Minimum direct gaps across crystals that contain sulfur

This table covers 9 crystals that contain sulfur. Its columns give the minimum direct gaps, computed with HSE06 using VASP. One point on the geometry. The structures come from an earlier relaxation with PBE. Keep in mind that the mean atomic mass is not computed. It is fixed by the formula.

```
crystal              mean atomic mass (u)  minimum direct gap (eV)
NaCuH2S2 (Pccm)                     25.45                    2.984
NaLi4Ag3S4 (P-43m)                  41.88                    2.138
ZrSO (half-Heusler)                 46.43                    2.588
Cu3AgSO (R3m)                       57.76                    2.173
HfPbSO2 (P4/mmm)                    89.95                    2.158
Cd2TeS (P-4m2)                      96.12                    1.290
Zn2HgTe2S (P3m1)                   103.10                    0.251
HgS (P6_3mc)                       116.33                    0.370
PbS (wurtzite)                     119.63                    2.052
```

Now compare the mean atomic mass with the minimum direct gap. Crystals whose mean atomic mass is higher mostly have a smaller minimum direct gap. This is a tendency, not a strict rule. Not every pair follows this. For Cu3AgSO, the mean atomic mass is 57.76 u, above the 41.88 u of NaLi4Ag3S4. But the minimum direct gap of Cu3AgSO is 2.173 eV, which is larger than the 2.138 eV of NaLi4Ag3S4. In the table, NaCuH2S2 has the largest minimum direct gap. That value is 2.984 eV. At the other end sits Zn2HgTe2S, with 0.251 eV.